The table below lists mean nearest-neighbour distance and surface energy for 10 films with (110) faces that contain nitrogen, calculated with PET-OMat-S in UPET 0.3.1.

```
crystal        crystal structure   film  mean nearest-neighbour distance (Å)  surface energy (J/m²)
YScN2(110)                P4/mmm  9.5 Å                                2.248                  0.921
LuYN2(110)                P4/mmm  4.7 Å                                2.236                  1.013
YSc2N3(110)               I4/mmm  6.9 Å                                2.226                  0.982
ZrHfCrN3(110)               I4mm  9.0 Å                                2.138                  1.009
HfTi2N3(110)              I4/mmm  6.5 Å                                2.098                  1.115
Ti2NbN3(110)              I4/mmm  8.6 Å                                2.086                  0.897
TiMoN(110)                I4_1md  7.4 Å                                1.991                  2.431
TaNO(110)                 P2_1/c  7.0 Å                                1.976                  1.567
AlN(110)             zinc blende  7.7 Å                                1.853                  2.290
FeN(110)             zinc blende  9.0 Å                                1.786                  1.372
```

- The mean nearest-neighbour distance is largest for YScN2(110), with 2.248 Å, and smallest for FeN(110), with 1.786 Å.
- Crystals with a larger mean nearest-neighbour distance tend to have a lower surface energy, though not in every case.
- Compare LuYN2(110) and Ti2NbN3(110): mean nearest-neighbour distance 2.236 Å and 2.086 Å, surface energy 1.013 J/m² and 0.897 J/m². Here the crystal with the larger mean nearest-neighbour distance has the higher surface energy, against the trend.
- The same kind of departure appears for TiMoN(110) and FeN(110). Here TiMoN(110) reaches a larger mean nearest-neighbour distance, 1.991 Å as opposed to 1.786 Å, and still its surface energy is higher, at 2.431 J/m² compared with 1.372 J/m² for FeN(110).
- A pair close in mean nearest-neighbour distance but not in surface energy is TiMoN(110) and TaNO(110): mean nearest-neighbour distance 1.991 Å and 1.976 Å, surface energy 2.431 J/m² and 1.567 J/m².